**Values of maximum zone-centre phonon frequency without LO shift and mean nearest-neighbour distance calculated for crystals that contain gallium**

The 16 crystals that contain gallium in the table were treated with PET-OMat-S in UPET, and their maximum zone-centre phonon frequency without LO shift and mean nearest-neighbour distance are given as calculated. Unlike the other columns, the mean atomic mass comes from the formula, not from the calculations.

```
crystal            max. phonon at Γ, no LO shift (cm⁻¹)  mean nearest-neighbour distance (Å)  mean atomic mass (u)
CrGa2B2 (Imm2)                                    942.7                                1.964                    43
Al2GaN3 (P3m1)                                    759.2                                1.912                    28
Ga2NiO4 (I4/mmm)                                  747.2                                1.826                    37
AlGa2BN4 (P-42m)                                  739.2                                1.756                    29
Mn2GaFeC (P4/mmm)                                 678.8                                2.049                    49
Al2GaSbN2 (P2_1)                                  628.2                                2.065                    46
Zn2Ga2C3 (R3m)                                    576.8                                2.028                    44
Al4GaInAs6 (P3m1)                                 369.4                                2.493                    62
GaP (wurtzite)                                    349.1                                2.383                    50
Ga4SbAs2P (Pmm2)                                  331.8                                2.466                    73
Ga2In2SbP3 (Amm2)                                 313.0                                2.498                    73
GdGa8Ru4 (I4/mmm)                                 267.7                                2.655                    86
V2Ga3As3 (R32)                                    263.6                                2.615                    67
Ga3In2As5 (R3m)                                   248.6                                2.537                    81
GaPt2Sb (Pmn2_1)                                  211.0                                2.611                   145
Ta3Ga (Cmmm)                                      207.3                                2.783                   153
```

Crystals with a higher maximum zone-centre phonon frequency without LO shift tend to have a lower mean atomic mass. CrGa2B2 is an exception: its maximum zone-centre phonon frequency without LO shift is higher than that of AlGa2BN4 (942.7 cm⁻¹ against 739.2 cm⁻¹), yet its mean atomic mass is higher (43 u against 29 u).